The table lists the distance to the site's neighbours and change in volume per atom of 13 point defects in crystals that contain nitrogen, which we calculate with PET-OMat-S+D3(BJ) in UPET 0.3.1.

```
crystal       crystal structure                                             defect  mean distance to neighbours (Å)  change in volume (%)
AlIn2N3                      Cm                                           16.7% Si                             2.46                10.407
NaLiSi2Ge2N6                 Cm                                            5.56% C                             1.85                 0.874
Li2MnN2                   P-3m1                                            6.25% C                             1.99                 0.681
GaN                    wurtzite                         Hf-doped, cell of 36 atoms                             2.04                 1.674
Hf3N4                     I-43d                         Si-doped, cell of 28 atoms                             2.50                 4.153
Sc3AlN4                    C2/m                                           16.7% Ti                             2.13                −2.891
Ti2BrN2Cl                   R3m                         Te-doped, cell of 24 atoms                             3.00                 2.928
Sc4InN5                  I4/mmm                         Zn-doped, cell of 50 atoms                             2.27                −0.779
Si2N2O                   Cmc2_1                          B-doped, cell of 30 atoms                             1.56                −3.014
Ba3ZnN2O                 P4/mmm                         As-doped, cell of 28 atoms                             2.20                 4.939
SiGe2Sn3N8                   Pm                                            12.5% S                             2.35                 9.504
ScAlN2                     C2/m  11.1% Cd, +1% biaxial strain in the (11-20) plane                             2.28                 1.652
Ga3AlN4                    Cmmm                                              25% C                             2.12                 2.638
```

AlIn2N3 with 16.7% Si has the largest change in volume per atom in the table (10.407 %), and B-doped Si2N2O has the smallest change in volume per atom (−3.014 %). The distance to the site's neighbours and the change in volume per atom tend to move together: where the distance to the site's neighbours is larger, the change in volume per atom is usually larger too. A case that does not fit is the comparison of Zn-doped Sc4InN5 (distance to the site's neighbours 2.27 Å, change in volume per atom −0.779 %) with Hf-doped GaN (distance to the site's neighbours 2.04 Å, change in volume per atom 1.674 %), where the larger distance to the site's neighbours is accompanied by a smaller change in volume per atom. Sc3AlN4 with 16.7% Ti and Ga3AlN4 with 25% C have nearly the same distance to the site's neighbours (2.13 Å and 2.12 Å), but clearly different values of the change in volume per atom (−2.891 % and 2.638 %). The mean change in volume per atom is −0.673 % among the 3 crystals that contain scandium and 3.478 % among the others.